# A table of work function and density of states near the Fermi level for films with (010) faces

In this example we computed the work function and density of states near the Fermi level of 15 films with (010) faces. Every calculation used PBEsol and was run in GPAW 26.7.0.

```
crystal           crystal structure                     film  work function (eV)  DOS within 0.2 eV of the Fermi level (states/eV per atom)
Ta2VW3(010)                    Cmmm                    4.5 Å                 4.8                                                        1.3
WMo(010)                       Imma                    8.9 Å                 4.8                                                        0.8
NbRuO4(010)                    Cmmm                    9.9 Å                 5.0                                                        0.7
TiAs2(010)                     Pnnm                    9.8 Å                 4.7                                                        0.7
Ni2SiGe(010)                 Pmc2_1                    5.7 Å                 4.5                                                        0.6
CoB(010)                       Cmcm                    7.1 Å                 5.2                                                        0.6
TiPdSi2(010)                 Pmn2_1                   11.4 Å                 4.7                                                        0.6
CuPtSn2(010)                   Pnnm                    7.0 Å                 4.2                                                        0.5
TiAl2(010)                        –  12 Å, Al at the surface                 4.3                                                        0.5
CoNiSiGe(010)                P2_1/m                    9.8 Å                 4.7                                                        0.5
AuPdSn8(010)                   C222                   11.5 Å                 4.1                                                        0.4
TaNbC2(010)                    C2/m                    6.3 Å                 4.2                                                        0.4
Ni2Pt2Si3Ge(010)                  –  11 Å, Ge at the surface                 4.7                                                        0.4
Al5Cu3Ag2(010)                 C2/m                    6.2 Å                 4.6                                                        0.4
Al2InCu2(010)                     –   9 Å, In at the surface                 4.1                                                        0.4
```

Among the crystals, 3 contain copper. Their mean work function was 4.3 eV, while the others had a mean work function of 4.6 eV. The work function and the density of states near the Fermi level tended to move together. Crystals whose work function was larger mostly had a density of states near the Fermi level that was higher. The trend breaks for Ni2Pt2Si3Ge(010) and CuPtSn2(010). Although the work function of Ni2Pt2Si3Ge(010) is larger (4.7 eV, compared with 4.2 eV for CuPtSn2(010)), the density of states near the Fermi level of Ni2Pt2Si3Ge(010) is lower (0.4 states/eV per atom, compared with 0.5 states/eV per atom). CoNiSiGe(010) was also an exception: its work function was larger than that of Ni2SiGe(010) (4.7 eV against 4.5 eV), yet its density of states near the Fermi level was lower (0.5 states/eV per atom against 0.6 states/eV per atom).